## Table of band gaps for crystals that contain oxygen

I calculated the band gaps of 17 crystals that contain oxygen with WC, using FLEUR MaX-R8.1, and collected the results in the table below. The structures used here had already been relaxed with PBEsol. Unlike the other columns, the mean atomic mass needs no calculation beyond the formula. These results do not establish that all of the crystals can be produced. Some of them have so far only been described on paper.

```
crystal,structure,band gap (eV),mean atomic mass (u)
Si3GeO8,C2/m,3.70,23.7
MgZnO2,P4/mmm,1.57,30.4
Si2GeSnO8,P-1,2.45,31.3
LiNb2O4,spinel,0.00,36.7
Li2TaNbO6,R-3,2.87,38.4
AlInCu2O4,P2/m,1.05,41.6
NbO2,rutile,0.00,41.6
SrFeO2,P4/mmm,0.00,43.9
MnSnO3,R-3,0.00,44.3
AlIn2Cu3O6,P-3m1,0.50,45.3
SrZrO3,P4mm,3.36,45.4
ZrHfO4,P2_1/c,3.71,55.6
Zr6Al2CO,C2/m,0.00,62.9
Ba2LaTaO6,R-3,3.70,69.1
Ba2TaBiO6,R-3,2.47,76.1
LuBi2ClO4,P4/mmm,1.12,86.5
Sn6O,P-31m,0.00,104.0
```

The mean atomic mass and the band gap do not follow each other in any clear way here. Of the crystals in the table, 3 contain tantalum. Their mean band gap is 3.01 eV, while the others average 1.25 eV. With mean atomic mass values of 45.3 u and 45.4 u, AlIn2Cu3O6 and SrZrO3 are almost alike in this respect. Their band gap values, 0.50 eV and 3.36 eV, are not.